Set: 15 crystals of four elements. Quantities: minimum direct gap and effective electron mass. Source: mBJ calculations in VASP 6.6.1. The input structures had been relaxed with r2SCAN first.

```
crystal            minimum direct gap (eV)  electron mass (mₑ)
YAlIn2N4 (Pmm2)                        1.4                0.17
Al2Ga3InN6 (Cm)                        2.7                0.27
Si2Ge3SnN8 (Pm)                        3.5                0.37
Zn2GeSn2O8 (C2/m)                      3.6                0.39
MgZn2CdO4 (R3m)                        2.0                0.41
YScAlN3 (Amm2)                         1.3                0.44
YScInN3 (Cm)                           2.2                0.47
Ca4SnPbO8 (P2/m)                       3.3                0.74
Mg2PbTe2Se (Imm2)                      2.3                0.75
BaCaZr2O6 (Amm2)                       4.7                0.87
ZrSi5Ge2C4 (R3)                        1.2                1.25
Ag2GePbTe4 (Ama2)                      1.0                1.29
K2GePbO4 (C2)                          4.3                1.40
SrTiAl2O6 (R32)                        2.3                1.49
ScTi2CuO6 (I-42m)                      0.4                1.95
```

Plotted against the minimum direct gap, the effective electron mass shows no clear pattern.